**Crystals of space group I-4 compared by effective electron mass and minimum optical phonon frequency**

The table lists the effective electron mass and minimum optical phonon frequency of 6 crystals of space group I-4, which we calculate with r2SCAN in VASP 6.6.1.

| crystal | electron mass (mₑ) | min. optical phonon at Γ (cm⁻¹) |
|---|---|---|
| In2HgSe4 | 0.1 | 43 |
| Ga2HgSe4 | 0.1 | 47 |
| Ga2CdSe4 | 0.2 | 64 |
| Si9C | 0.3 | 201 |
| BPO4 | 0.6 | 237 |
| GaAsS4 | 0.8 | 92 |

Separating the 3 crystals that contain selenium from the rest gives mean values of effective electron mass of 0.1 mₑ and 0.6 mₑ, respectively. Crystals with a higher minimum optical phonon frequency tend to have a larger effective electron mass as well, although the trend is not strict. Si9C departs from this trend: its minimum optical phonon frequency is higher than that of GaAsS4 (201 cm⁻¹ against 92 cm⁻¹), yet its effective electron mass is smaller (0.3 mₑ against 0.8 mₑ).